**Formation energy and minimum direct gap of crystals that contain oxygen, as calculated**

For 12 crystals that contain oxygen we calculated the formation energy and minimum direct gap with AM05 in SIESTA 5.4.2, and the table collects the results. Keep in mind that the mean atomic mass comes from the formula, not from the calculations.

| crystal | structure | formation energy (eV/atom) | mean atomic mass (u) | minimum direct gap (eV) |
|---|---|---|---|---|
| Zn2GeSnO6 | R3 | -1.5098 | 41.81 | 1.2 |
| La2O3 | R-3c | -3.3865 | 65.16 | 4.1 |
| Ca3LaTa3O12 | R3m | -3.1270 | 52.31 | 3.1 |
| Mg2ZrSnO6 | P4/mmm | -2.0292 | 35.45 | 1.0 |
| NaLu2AgO4 | I-4m2 | -2.5011 | 68.10 | 2.3 |
| AlGaCu2O4 | P-3m1 | -1.7109 | 35.97 | 2.0 |
| GaInO3 | R3c | -1.6967 | 46.51 | 1.6 |
| CaSnO3 | I4/mcm | -2.2599 | 41.36 | 2.0 |
| HfO2 | I4_1/amd | -3.5495 | 70.16 | 4.6 |
| Cu2O | Pn-3m | -0.2787 | 47.70 | 0.5 |
| Li2TaSbO6 | R-3 | -2.1100 | 41.26 | 3.1 |
| BaSr2Hf3O9 | P4/mmm | -3.5417 | 66.14 | 3.8 |

As a rough pattern, crystals with a higher formation energy tend to have a smaller minimum direct gap, though not every pair follows it. Not every pair fits. For GaInO3 the formation energy is -1.6967 eV/atom and for Mg2ZrSnO6 it is -2.0292 eV/atom, so GaInO3 is ahead there. Its minimum direct gap, however, is larger: 1.6 eV for GaInO3, 1.0 eV for Mg2ZrSnO6.